### Minimum direct gaps for a set of crystals of space group P4mm that contain oxygen

For 6 crystals of space group P4mm that contain oxygen, we calculated minimum direct gaps with WC, using GPAW 26.7.0. The results are given in the following table. Before these calculations, all structures were relaxed with PBE. The mean atomic mass requires no calculation of the crystal. It is obtained from the formula alone.

\begin{tabular}{lrr}
\hline
crystal & mean atomic mass (u) & minimum direct gap (eV) \\
\hline
Ba2TiPbO6 & 62.6 & 1.274 \\
HfTiPb2O6 & 73.7 & 2.047 \\
ZrTiPb2O6 & 64.9 & 2.337 \\
KNbO3 & 36.0 & 2.406 \\
PbTiO3 & 60.6 & 2.767 \\
KTaAlBiO6 & 55.2 & 2.816 \\
\hline
\end{tabular}

At the upper end of the minimum direct gap column stands KTaAlBiO6 with 2.816 eV. At the lower end stands Ba2TiPbO6 with 1.274 eV. The minimum direct gap and the mean atomic mass tend to move in opposite directions: a larger minimum direct gap usually comes with a lower mean atomic mass. An exception is found in HfTiPb2O6 and Ba2TiPbO6. The minimum direct gap is 2.047 eV for HfTiPb2O6 and 1.274 eV for Ba2TiPbO6, so HfTiPb2O6 has the larger minimum direct gap, while its mean atomic mass, 73.7 u, is higher than that of Ba2TiPbO6, 62.6 u.